**Crystals of space group Cmmm: density and density of states near the Fermi level**

Calculated values of density and density of states near the Fermi level follow for 12 crystals of space group Cmmm. Method: PBE. Program: VASP.

| crystal | density (g/cm³) | DOS within 0.2 eV of the Fermi level (states/eV per atom) |
|---|---|---|
| S | 3.108 | 0.46 |
| NbInS2O2 | 4.969 | 0.26 |
| NbMoSe4 | 6.170 | 0.77 |
| TiMoN | 7.075 | 0.78 |
| HfNbO4 | 7.488 | 0.49 |
| TaV3C4 | 8.238 | 0.50 |
| Fe4Co3Ni | 8.282 | 1.02 |
| Co3Rh | 9.774 | 1.31 |
| TaMo5 | 11.316 | 0.54 |
| YOs2ReSi2 | 11.900 | 0.72 |
| Ag3Au | 12.126 | 0.27 |
| Hf4CN3 | 13.408 | 0.27 |

The density of Hf4CN3 is the highest in the set (13.408 g/cm³). The density of S is the lowest (3.108 g/cm³). No clear link between the density and the density of states near the Fermi level appears in these results.